### Films that contain barium: minimum direct gap and electron affinity

The table lists minimum direct gap and electron affinity for 7 films that contain barium, calculated with PBE in SIESTA. The crystal structures were relaxed beforehand with PBEsol.

```
crystal           crystal structure    film  minimum direct gap (eV)  electron affinity (eV)
BaSrPI(11-20)                   R3m   6.9 Å                     0.88                     1.6
BaTe(110)                 rock salt  14.7 Å                     1.84                     1.8
BaSrZn2S2O2(010)               Amm2   9.6 Å                     2.27                     2.0
Ba3In2O6(101)                I4/mmm   8.2 Å                     1.23                     3.0
BaP2C(10-10)                   R-3m   7.5 Å                     1.12                     3.1
BaZrS3(001)                    Pnma   6.9 Å                     1.61                     4.3
BaHfTe3(100)                   Pnma   8.0 Å                     0.92                     4.4
```

Between electron affinity and minimum direct gap there is no evident correlation here. Of all entries, BaHfTe3(100) has the largest electron affinity, 4.4 eV, and BaSrPI(11-20) the smallest electron affinity, 1.6 eV.